## Surface energy and mean nearest-neighbour distance, computed for films with (11-20) faces

So what's in the table: 9 films with (11-20) faces, with surface energy and mean nearest-neighbour distance for each, worked out using MACE-MPA-0 in MACE 0.3.16.

```
crystal           crystal structure    film  surface energy (J/m²)  mean nearest-neighbour distance (Å)
AlIn2Sb3(11-20)                P3m1   9.1 Å                  0.409                                2.757
Ga5SbAs4(11-20)                 R3m   6.1 Å                  0.516                                2.476
Ga2CO(11-20)                   P3m1  10.0 Å                  0.729                                1.936
TeO3(11-20)                    R-3c   5.1 Å                  0.859                                1.890
SrAl2Si2(11-20)               P-3m1   6.3 Å                  0.868                                2.622
AlGaB2N4(11-20)                P3m1   4.3 Å                  0.901                                1.584
Li2NbSbO6(11-20)                R-3  10.4 Å                  0.997                                1.947
Al3Rh(11-20)                  P-6m2   8.7 Å                  1.340                                2.525
ScAlN2(11-20)                  R-3m   4.5 Å                  2.577                                2.058
```

ScAlN2(11-20) has the highest surface energy here, 2.577 J/m². At the other end is AlIn2Sb3(11-20), with 0.409 J/m². There's no obvious trend connecting mean nearest-neighbour distance with surface energy in these data.